In this round I calculated volume per atom, band gap and formation energy for 12 crystals of four elements using the unnamed code with r2SCAN, and I list the values here. The mean atomic mass column is taken from the formulas and not from any of the runs.

| crystal | volume per atom (Å³) | mean atomic mass (u) | band gap (eV) | formation energy (eV/atom) |
|---|---|---|---|---|
| Hf2TaWO8 (Cmm2) | 12.1 | 71 | 0.0 | −2.96 |
| Ti3Ta3Si2C4 (P3m1) | 12.4 | 66 | 0.0 | −0.84 |
| Ba2GaOsO6 (Fm-3m) | 12.8 | 63 | 0.8 | −2.25 |
| LuAlBi2O6 (P4/mmm) | 12.8 | 72 | 0.0 | −2.01 |
| AlCo2Ni2Si7 (Fmm2) | 12.9 | 38 | 0.0 | −0.45 |
| Ba2ZrTiO6 (Pmm2) | 14.0 | 51 | 2.8 | −3.50 |
| TiPtSiGe (Pmn2_1) | 16.0 | 86 | 0.0 | −0.58 |
| Ba2NbPbO6 (Amm2) | 16.3 | 67 | 0.0 | −2.59 |
| HfZn3AlGa2 (C2/c) | 17.7 | 77 | 0.0 | −0.19 |
| ScZn2Te3F (P-6m2) | 21.3 | 83 | 0.2 | −1.15 |
| La2Ga5In5Pt (I-4m2) | 23.6 | 107 | 0.0 | −0.47 |
| Hg3Pb3Te5S (Pmmm) | 30.4 | 158 | 0.0 | −0.22 |

As far as I can see, the mean atomic mass tends to follow the volume per atom: where the volume per atom is larger, the mean atomic mass is usually higher too. The trend fails for AlCo2Ni2Si7 and Hf2TaWO8. AlCo2Ni2Si7 leads in volume per atom, 12.9 Å³ to 12.1 Å³, and yet its mean atomic mass of 38 u is lower than the 71 u of Hf2TaWO8. The volume per atom ranges from 12.1 Å³ for Hf2TaWO8 to 30.4 Å³ for Hg3Pb3Te5S.